I've put the band gaps of 8 crystals of space group Cmc2_1 that contain silicon into the table below. The figures come from PBE calculations run in CP2K 2026.2. I should mention that the crystal structures were relaxed beforehand with PBEsol, not with the method used here. I worked out the mean atomic mass from each formula, so it isn't a product of the calculations.

```json
[
  {"crystal": "NiPt3Si4", "band gap (eV)": 0.0, "mean atomic mass (u)": 94.5},
  {"crystal": "NaSi2N3", "band gap (eV)": 4.4, "mean atomic mass (u)": 20.2},
  {"crystal": "HfSiO4", "band gap (eV)": 4.8, "mean atomic mass (u)": 45.1},
  {"crystal": "Li2SiO3", "band gap (eV)": 5.2, "mean atomic mass (u)": 15.0},
  {"crystal": "Si3GeC2", "band gap (eV)": 0.0, "mean atomic mass (u)": 30.2},
  {"crystal": "Si2As2O", "band gap (eV)": 1.1, "mean atomic mass (u)": 44.4},
  {"crystal": "Si2P2O", "band gap (eV)": 1.3, "mean atomic mass (u)": 26.8},
  {"crystal": "LiSi2N3", "band gap (eV)": 5.3, "mean atomic mass (u)": 17.5}
]
```

- There is a general tendency for the band gap to be smaller where the mean atomic mass is higher.
- The trend breaks down for HfSiO4 and Si3GeC2. Although HfSiO4 has the higher mean atomic mass of the two (45.1 u and 30.2 u), its band gap is larger than that of Si3GeC2 (4.8 eV and 0.0 eV).
- Compare HfSiO4 and Si2As2O: nearly equal in mean atomic mass (45.1 u, 44.4 u), yet clearly apart in band gap (4.8 eV, 1.1 eV).